Crystals of three elements: Young's modulus, linear thermal expansion coefficient at 300 K, entropy at 298 K and transverse speed of sound

Using VASP with PBE, the Young's modulus, linear thermal expansion coefficient at 300 K, entropy at 298 K and transverse speed of sound were calculated for 9 crystals of three elements. The table shows the results.

```
crystal  structure  Young's modulus (GPa)  linear thermal expansion at 300 K (×10⁻⁶/K)  entropy at 298 K (J/(K·mol of atoms))  transverse speed of sound (km/s)
HgZnTe2      P-4m2                   43.3                                           10                                  48.49                             1.576
Al4Sb3P      P-43m                   81.1                                            5                                  30.51                             2.917
Al2SbP       P-4m2                   91.0                                            5                                  27.52                             3.260
InCuO2        R-3m                   98.0                                            5                                  24.84                             2.423
TiNbH4      P4/mmm                  149.5                                            5                                  10.52                             3.251
AlB2P3        Imm2                  225.0                                            4                                  14.21                             5.877
Al2RhIr     P4/mmm                  250.1                                            9                                  27.06                             3.002
Al3BN4       P-43m                  358.5                                            4                                   9.11                             6.671
AlB3N4       P-43m                  568.2                                            3                                   5.69                             8.396
```

On the whole, the Young's modulus is lower where the entropy at 298 K is higher. Against this tendency, Al2RhIr has a higher entropy at 298 K than TiNbH4 (27.06 J/(K·mol of atoms) against 10.52 J/(K·mol of atoms)) and still a higher Young's modulus (250.1 GPa against 149.5 GPa).